For 9 zinc vacancies, we calculate the maximum shift of a host atom, outward shift of the neighbours and defect formation energy with PET-MAD-S 1.6, running the calculations in UPET, and collect the results in the table below.

| crystal | crystal structure | defect | max. shift of a host atom (Å) | mean outward shift of neighbours (Å) | defect formation energy (eV) |
|---|---|---|---|---|---|
| HfZn2 | cubic Laves | Zn vacancy, cell of 23 atoms | 0.1 | −0.08 | 1.52 |
| Zn2Hg3Te4Se | R3m | Zn vacancy (next to 3 Se and 1 Te), cell of 29 atoms | 0.4 | 0.11 | 1.86 |
| Zn2TeS | R3m | Zn vacancy (next to 3 S and 1 Te), cell of 27 atoms | 0.2 | 0.05 | 2.33 |
| Zn2HgTe2Se | P3m1 | Zn vacancy (next to 3 Se and 1 Te), cell of 23 atoms | 0.2 | −0.04 | 2.24 |
| KLaZnH6 | P3m1 | Zn vacancy, cell of 53 atoms | 0.3 | 0.20 | 2.53 |
| RbZn4As3 | P4/mmm | Zn vacancy, cell of 31 atoms | 0.2 | −0.08 | 1.38 |
| SrZn2P2 | P-3m1 | Zn vacancy, cell of 29 atoms | 0.1 | 0.06 | 2.53 |
| ZnS | R3m | Zn vacancy (site 5 of 5), cell of 39 atoms | 0.1 | −0.03 | 2.64 |
| CaZn2SbAs | P3m1 | Zn vacancy (4-fold site), cell of 29 atoms | 0.2 | −0.13 | 1.27 |

The Zn vacancy in KLaZnH6 has the largest outward shift of the neighbours in the table, 0.20 Å, while the Zn vacancy in CaZn2SbAs has the smallest, −0.13 Å. Crystals with a higher defect formation energy mostly have a larger outward shift of the neighbours as well. Compare the Zn vacancy in ZnS with the Zn vacancy in Zn2Hg3Te4Se. The defect formation energy is higher for the Zn vacancy in ZnS, 2.64 eV against 1.86 eV, and still the outward shift of the neighbours of the Zn vacancy in ZnS is smaller: −0.03 Å against 0.11 Å.